### Table of electron affinity, layer spacing and minimum direct gap for sheets that contain selenium

The table lists the electron affinity, layer spacing and minimum direct gap of 12 sheets that contain selenium, calculated with HSE06+D3 in VASP 6.6.1.

```json
[
  {"crystal": "Sb2Te2Se", "form": "2 layers", "electron affinity (eV)": 4.4, "layer spacing (Å)": 10.164, "minimum direct gap (eV)": 0.8},
  {"crystal": "Hf2TiSe4S2", "form": "2 layers", "electron affinity (eV)": 5.1, "layer spacing (Å)": 6.237, "minimum direct gap (eV)": 1.0},
  {"crystal": "ZrSn3Se8", "form": "2 layers", "electron affinity (eV)": 5.6, "layer spacing (Å)": 6.381, "minimum direct gap (eV)": 1.3},
  {"crystal": "BiSe2", "form": "3 layers", "electron affinity (eV)": 3.8, "layer spacing (Å)": 4.883, "minimum direct gap (eV)": 1.6},
  {"crystal": "SbSe2", "form": "4 layers", "electron affinity (eV)": 3.8, "layer spacing (Å)": 5.091, "minimum direct gap (eV)": 1.6},
  {"crystal": "In2TeSe", "form": "2 layers", "electron affinity (eV)": 4.4, "layer spacing (Å)": 9.091, "minimum direct gap (eV)": 1.6},
  {"crystal": "HfSe2", "form": "4 layers", "electron affinity (eV)": 4.9, "layer spacing (Å)": 6.526, "minimum direct gap (eV)": 2.2},
  {"crystal": "Mg2Al2Se5", "form": "2 layers", "electron affinity (eV)": 3.2, "layer spacing (Å)": 16.064, "minimum direct gap (eV)": 2.2},
  {"crystal": "AlIn2Se3", "form": "2 layers", "electron affinity (eV)": 3.8, "layer spacing (Å)": 8.547, "minimum direct gap (eV)": 2.4},
  {"crystal": "Ga2Se5", "form": "2 layers", "electron affinity (eV)": 3.7, "layer spacing (Å)": 6.394, "minimum direct gap (eV)": 2.5},
  {"crystal": "Al2Se5", "form": "2 layers", "electron affinity (eV)": 3.6, "layer spacing (Å)": 6.539, "minimum direct gap (eV)": 2.5},
  {"crystal": "MgPSe3", "form": "2 layers", "electron affinity (eV)": 3.5, "layer spacing (Å)": 6.919, "minimum direct gap (eV)": 3.1}
]
```

In most cases, a crystal with a larger electron affinity has a smaller minimum direct gap. Ga2Se5 runs against this: its electron affinity is larger than that of Mg2Al2Se5 (3.7 eV against 3.2 eV), yet its minimum direct gap is larger (2.5 eV against 2.2 eV). The largest minimum direct gap is found for MgPSe3 and the smallest for Sb2Te2Se, with 3.1 eV and 0.8 eV. A mean minimum direct gap of 2.4 eV holds for the 3 crystals that contain aluminium, and one of 1.7 eV for the others.